Results for films that contain aluminium: ionisation energy, band gap and electron affinity

For 15 films that contain aluminium, the ionisation energy, band gap and electron affinity were calculated with PBE+D3, using CP2K 2026.2. The values are collected below. These values rest on structures relaxed earlier with PBEsol.

| crystal | crystal structure | film | ionisation energy (eV) | band gap (eV) | electron affinity (eV) |
|---|---|---|---|---|---|
| AlInCdO4(11-20) | R3m | 6.6 Å | 6.16 | 1.365 | 4.8 |
| Al5GaN6(10-10) | P31m | 9.4 Å | 5.87 | 2.842 | 3.0 |
| LaAlO3(11-20) | R-3c | 5.4 Å | 5.82 | 3.780 | 2.0 |
| Al2AsP(11-20) | R3m | 3.9 Å | 5.82 | 2.112 | 3.7 |
| Al2InP3(11-20) | P3m1 | 7.9 Å | 5.75 | 1.434 | 4.3 |
| GaAlN2(010) | Cm | 7.9 Å | 5.73 | 2.277 | 3.5 |
| AlN(10-10) | wurtzite | 8.1 Å | 5.63 | 2.561 | 3.1 |
| Al2BP3(100) | I-4m2 | 3.6 Å | 5.55 | 1.482 | 4.1 |
| InAlN2(010) | Pna2_1 | 10.0 Å | 5.55 | 1.340 | 4.2 |
| AlGa2As3(11-20) | P3m1 | 4.0 Å | 5.38 | 1.667 | 3.7 |
| Al2GaIn3N6(010) | Cm | 10.0 Å | 5.15 | 0.814 | 4.3 |
| AlGaAsN(11-20) | R3m | 5.4 Å | 5.02 | 0.344 | 4.7 |
| AlGaInAs3(100) | Imm2 | 8.2 Å | 4.98 | 0.969 | 4.0 |
| Al2PN(11-20) | R3m | 10.3 Å | 4.91 | 0.806 | 4.1 |
| GaAlSb2(100) | P-4m2 | 19.6 Å | 4.61 | 0.588 | 4.0 |

The electron affinity and the band gap tend to run against each other. A larger electron affinity usually comes with a smaller band gap. AlInCdO4(11-20) and GaAlSb2(100) go the other way. Although the electron affinity of AlInCdO4(11-20) is larger (4.8 eV versus 4.0 eV), its band gap of 1.365 eV is larger than the 0.588 eV found for GaAlSb2(100).

Al2InP3(11-20) and AlGaInAs3(100) also go against the trend. Al2InP3(11-20) has the larger electron affinity (4.3 eV against 4.0 eV), yet its band gap is larger (1.434 eV against 0.969 eV). Split by whether they contain indium, the crystals give mean electron affinities of 4.3 eV (the 5 that do) and 3.6 eV (the rest).